The mean nearest-neighbour distance and surface energy of films that contain tantalum

We calculated the mean nearest-neighbour distance and surface energy of 19 films that contain tantalum. The method was PET-OMAD-S, and the program was UPET. The results fill the table below.

```
crystal         crystal structure    film  mean nearest-neighbour distance (Å)  surface energy (J/m²)
Hf2TaC3(001)                 Immm  14.5 Å                                2.207                   3.37
TaMoC2(100)                  Imm2   8.8 Å                                2.112                   3.18
Ta2NbN3(10-10)              P-62m  13.3 Å                                2.157                   3.14
Ta2N(11-20)                 P-31m   7.9 Å                                2.096                   3.14
TaW2Mo(010)                  Cmm2   9.0 Å                                2.688                   3.14
TaNb2C3(001)                 Immm   9.5 Å                                2.150                   3.13
TaN(11-20)                WC type   8.7 Å                                2.134                   3.04
TaNbCN(11-20)                R-3m   6.3 Å                                2.101                   2.96
TaNb2N3(010)                   Cm   8.8 Å                                2.127                   2.91
TaNbP2(010)                  Imm2   6.7 Å                                2.447                   2.86
Ta2AsP(010)                  Imm2   8.5 Å                                2.511                   2.70
TaAlRu2(110)               P4/mmm   6.5 Å                                2.596                   2.62
Ta3Nb(010)                   Cmmm   4.7 Å                                2.681                   2.45
TaSi2(0001)                P6_422   8.7 Å                                2.552                   2.26
ScTaO4(100)                  Cmmm  13.3 Å                                1.921                   1.81
Ta3Si2Ge4(001)               C222   6.7 Å                                2.610                   1.71
TaBO4(110)               I4_1/amd   8.8 Å                                1.571                   1.70
LiTaO3(11-20)                 R3c   5.1 Å                                1.865                   1.14
TaVO5(100)                 Pmn2_1   5.6 Å                                1.768                   0.58
```

Hf2TaC3(001) has the highest surface energy in the table, at 3.37 J/m². TaVO5(100) has the lowest, at 0.58 J/m². There is no obvious pattern between the mean nearest-neighbour distance and the surface energy in these data.